The table below lists the mean nearest-neighbour distance, formation energy, minimum direct gap and density of 9 crystals that contain zinc, which I calculated with vdW-DF-cx in SIESTA.

| crystal | mean nearest-neighbour distance (Å) | formation energy (eV/atom) | minimum direct gap (eV) | density (g/cm³) |
|---|---|---|---|---|
| ZnWO4 (P2/c) | 1.885 | -2.10 | 2.8 | 7.811 |
| ZnAl4CdO8 (F-43m) | 1.952 | -2.70 | 3.2 | 4.802 |
| Mg2Zn3O5 (I-4m2) | 1.987 | -2.15 | 1.5 | 4.448 |
| MgZnO2 (Fmm2) | 1.989 | -2.15 | 1.9 | 4.146 |
| ZnAl2S4 (spinel) | 2.362 | -1.31 | 2.5 | 3.231 |
| Mg3Zn2CdS6 (Pm) | 2.414 | -1.18 | 2.2 | 3.130 |
| ZnCd2SeS2 (Imm2) | 2.441 | -0.68 | 1.2 | 4.862 |
| Mg3Zn2Cd3S8 (C2/m) | 2.603 | -1.13 | 1.1 | 4.529 |
| Mg5Zn2Se7 (Immm) | 2.724 | -1.11 | 0.8 | 4.641 |

I find the largest mean nearest-neighbour distance for Mg5Zn2Se7, at 2.724 Å, and the smallest for ZnWO4, at 1.885 Å. As a rough rule, the larger the mean nearest-neighbour distance, the higher the formation energy, with some exceptions. Not every pair fits. For Mg2Zn3O5 and ZnWO4 the mean nearest-neighbour distance is 1.987 Å and 1.885 Å, the formation energy -2.15 eV/atom and -2.10 eV/atom, so Mg2Zn3O5 has the lower formation energy in spite of its larger mean nearest-neighbour distance.